## Single layers, computed band gap and ionisation energy

Listed here are 10 single layers together with their band gap and ionisation energy, each calculated with r2SCAN in VASP 6.6.1. The structures used here are those obtained from a relaxation with PBEsol.

\begin{tabular}{lrr}
\hline
crystal & band gap (eV) & ionisation energy (eV) \\
\hline
ZrSnS4 & 0.61 & 6.85 \\
Bi6Sb2Se11S & 1.03 & 5.93 \\
HfSn3S8 & 1.30 & 7.08 \\
CdSnAs2S6 & 1.35 & 5.85 \\
SnPbSeS & 1.39 & 4.25 \\
NbReS4 & 1.52 & 5.97 \\
Al3BP4 & 1.80 & 5.49 \\
Na2ReBr6 & 1.90 & 6.82 \\
Ge2IBr3 & 2.39 & 6.29 \\
CdGeCl6 & 3.15 & 8.05 \\
\hline
\end{tabular}

Of the crystals in the table, CdGeCl6 has the largest band gap (3.15 eV) and ZrSnS4 the smallest (0.61 eV). The band gap and the ionisation energy do not appear to be related in any clear way here.